This table summarizes calculated values of formation energy, transverse speed of sound, Young's modulus and mean nearest-neighbour distance for 19 crystals of space group P3m1. Each value comes from PET-OMAD-S, as implemented in UPET.

| crystal | formation energy (eV/atom) | transverse speed of sound (km/s) | Young's modulus (GPa) | mean nearest-neighbour distance (Å) |
|---|---|---|---|---|
| Ge9Sn4C3 | 0.4587 | 2.50 | 93 | 2.2393 |
| Si3Ge3SnC | 0.2026 | 3.33 | 127 | 2.2373 |
| Si5Sn | 0.0967 | 3.42 | 98 | 2.3852 |
| InCuAu2Bi | -0.0068 | 0.89 | 29 | 2.7381 |
| HfTa2SiC4 | -0.0343 | 2.56 | 169 | 2.0048 |
| HfSiGeC | -0.0942 | 2.60 | 121 | 2.0901 |
| Cu3Au3Sn5Bi | -0.1118 | 1.60 | 73 | 2.6770 |
| Ga2SbP | -0.1868 | 2.50 | 80 | 2.4332 |
| AlGaIn4P6 | -0.2670 | 2.77 | 86 | 2.4619 |
| Ga6SbAs2P3 | -0.2874 | 2.70 | 91 | 2.4012 |
| Zn2Hg2TeS3 | -0.3697 | 1.63 | 47 | 2.4355 |
| TiMoSiGe | -0.3714 | 3.16 | 174 | 2.5534 |
| Al6SbAs2P3 | -0.4108 | 3.22 | 87 | 2.4142 |
| Sn2PbSe2S | -0.4767 | 1.86 | 61 | 2.9357 |
| Cd6Te2SeS3 | -0.5002 | 1.66 | 41 | 2.5881 |
| Lu2Au2GeSn | -0.7670 | 1.75 | 100 | 2.7698 |
| Al6AsPN4 | -0.8678 | 3.36 | 103 | 2.0007 |
| Ti2MoCN2 | -1.2156 | 4.61 | 360 | 2.0967 |
| HfTi2CN2 | -1.6309 | 4.44 | 409 | 2.1477 |

The transverse speed of sound ranges from 0.89 km/s for InCuAu2Bi to 4.61 km/s for Ti2MoCN2. On the whole, the transverse speed of sound is higher where the Young's modulus is higher, although the trend is not strict.

Among the departures from this tendency is HfTa2SiC4. Its Young's modulus of 169 GPa exceeds the 98 GPa of Si5Sn, whereas its transverse speed of sound (2.56 km/s) is lower than the 3.42 km/s found for Si5Sn. Another exception is found in Lu2Au2GeSn and AlGaIn4P6. Here Lu2Au2GeSn has the higher Young's modulus, 100 GPa against 86 GPa for AlGaIn4P6, while its transverse speed of sound of 1.75 km/s is lower than that of AlGaIn4P6, which is 2.77 km/s. For the 3 entries that contain nitrogen, the mean transverse speed of sound comes to 4.14 km/s. The other entries average 2.38 km/s.

These results do not establish that each crystal can actually be made. Some of the structures considered exist only on paper.